## A survey of maximum shift of a host atom, density of states near the Fermi level and outward shift of the neighbours in point defects in crystals that contain hafnium

Below, 11 point defects in crystals that contain hafnium are compared by their maximum shift of a host atom, density of states near the Fermi level and outward shift of the neighbours, each calculated with PBE as implemented in VASP.

<table>
<tr><th>crystal</th><th>crystal structure</th><th>defect</th><th>max. shift of a host atom (Å)</th><th>DOS within 0.4 eV of the Fermi level (states/eV per atom)</th><th>mean outward shift of neighbours (Å)</th></tr>
<tr><td>HfCo2</td><td>cubic Laves</td><td>Hf vacancy, cell of 23 atoms</td><td>0.46</td><td>1.28</td><td>-0.043</td></tr>
<tr><td>HfIr3</td><td>Cu3Au type</td><td>Ir-on-Hf antisite, cell of 32 atoms</td><td>0.06</td><td>0.70</td><td>-0.063</td></tr>
<tr><td>Hf2S</td><td>P6_3/mmc</td><td>S vacancy, cell of 23 atoms</td><td>0.08</td><td>0.48</td><td>-0.081</td></tr>
<tr><td>HfTi2N3</td><td>I4/mmm</td><td>N vacancy (next to 4 Hf and 2 Ti), cell of 29 atoms</td><td>0.04</td><td>0.41</td><td>0.029</td></tr>
<tr><td>Hf3TiN4</td><td>Pm-3m</td><td>Ti-on-Hf antisite, cell of 32 atoms</td><td>0.05</td><td>0.38</td><td>-0.014</td></tr>
<tr><td>Hf5Al2C3</td><td>R-3m</td><td>C vacancy (site 2 of 2), cell of 29 atoms</td><td>0.07</td><td>0.36</td><td>0.062</td></tr>
<tr><td>Zr4HfN5</td><td>R-3m</td><td>Hf-on-Zr antisite (site 1 of 2), cell of 30 atoms</td><td>0.04</td><td>0.33</td><td>-0.037</td></tr>
<tr><td>ZrHfN2</td><td>P-6m2</td><td>N vacancy, cell of 35 atoms</td><td>0.09</td><td>0.29</td><td>0.034</td></tr>
<tr><td>HfTiSi4</td><td>Amm2</td><td>Si-on-Ti antisite, cell of 30 atoms</td><td>0.08</td><td>0.27</td><td>0.001</td></tr>
<tr><td>HfC</td><td>P6_3/mmc</td><td>Hf vacancy, cell of 31 atoms</td><td>0.15</td><td>0.27</td><td>0.145</td></tr>
<tr><td>Hf4CN3</td><td>Pm-3m</td><td>Hf vacancy (next to 6 N), cell of 31 atoms</td><td>0.08</td><td>0.22</td><td>0.085</td></tr>
</table>

There is a general trend for the outward shift of the neighbours to be smaller where the density of states near the Fermi level is higher. Not every crystal follows this pattern. Compare the N vacancy in HfTi2N3 and the Hf-on-Zr antisite in Zr4HfN5, whose density of states near the Fermi level values are 0.41 states/eV per atom and 0.33 states/eV per atom, respectively. Although the density of states near the Fermi level of the N vacancy in HfTi2N3 is higher, its outward shift of the neighbours (0.029 Å) is larger than that of the Hf-on-Zr antisite in Zr4HfN5 (-0.037 Å). The largest outward shift of the neighbours in the table belongs to the Hf vacancy in HfC (0.145 Å), and the smallest to the S vacancy in Hf2S (-0.081 Å). On average, the outward shift of the neighbours comes to 0.097 Å for the 3 crystals that contain carbon and to -0.022 Å for the others.